Calculated defect formation energy and maximum gap near the Fermi level of point defects in crystals that contain phosphorus

For this screening we calculated the defect formation energy and maximum gap near the Fermi level of 10 point defects in crystals that contain phosphorus using PBEsol as implemented in VASP 6.6.1, and the results are collected in the table.

| crystal | crystal structure | defect | defect formation energy (eV) | max. gap near the Fermi level (eV) |
|---|---|---|---|---|
| GaP | zinc blende | P interstitial, cell of 33 atoms | 4.7 | 0.82 |
| AlP | Imm2 | P-on-Al antisite, −1% biaxial strain in the (110) plane, cell of 32 atoms | 4.0 | 0.90 |
| Al2In3AsP4 | Cm | P interstitial, cell of 31 atoms | 3.1 | 0.79 |
| Ga3InAs2P2 | Pmm2 | P vacancy (next to 2 Ga and 2 In), +1% biaxial strain in the (001) plane, cell of 31 atoms | 2.7 | 0.35 |
| Al3In3As2P4 | Cm | P vacancy (site 3 of 4), cell of 35 atoms | 2.6 | 0.67 |
| CuP2 | P2_1/c | P vacancy (5-fold site), cell of 23 atoms | 2.3 | 0.34 |
| Al3Ga2As2P3 | Cm | As-on-Ga antisite (next to 2 As and 2 P), cell of 30 atoms | 2.2 | 0.63 |
| Li4Zn4As3P | P-43m | Zn vacancy, cell of 23 atoms | 2.0 | 0.90 |
| MoPO5 | P4/n | P-on-Mo antisite, cell of 28 atoms | 2.0 | 2.04 |
| GaBP2 | R3m | P-on-Ga antisite, cell of 28 atoms | 1.3 | 0.27 |

The P interstitial in GaP stands out with the highest defect formation energy in the table (4.7 eV), and the P-on-Ga antisite in GaBP2 has the lowest defect formation energy (1.3 eV). The defect formation energy does not follow the maximum gap near the Fermi level in any obvious way here. The energies below are for neutral defects, taking the pure elements as the source and sink of atoms.